Each row is one of 11 crystals that contain magnesium, and the columns give the electronic permittivity and shear modulus. The numbers are calculated, using PBEsol as implemented in VASP 6.6.1.

| crystal | structure | electronic relative permittivity | shear modulus (GPa) |
|---|---|---|---|
| Mg4TeS3 | Cm | 4.6 | 15 |
| MgS | zinc blende | 4.1 | 18 |
| MgZn3S4 | P-43m | 5.5 | 28 |
| MgSiS3 | R-3 | 7.4 | 45 |
| Mg3ZnSiGeO8 | P3m1 | 3.3 | 46 |
| Mg4TiSiO8 | P3m1 | 3.2 | 57 |
| Mg3Zn3W2N8 | Pm | 5.9 | 58 |
| MgZnW2O8 | P2 | 4.9 | 62 |
| MgSiN2 | R3m | 4.8 | 81 |
| MgGa2GeN4 | I-4 | 5.6 | 94 |
| Mg2SiO4 | spinel | 3.1 | 119 |

Of all the crystals here, MgSiS3 has the highest electronic permittivity, at 7.4, and Mg2SiO4 has the lowest, at 3.1. In this table there is no clear connection between the shear modulus and the electronic permittivity. A quick split helps here: the 4 crystals that contain oxygen come to 3.6 in mean electronic permittivity, the others to 5.4.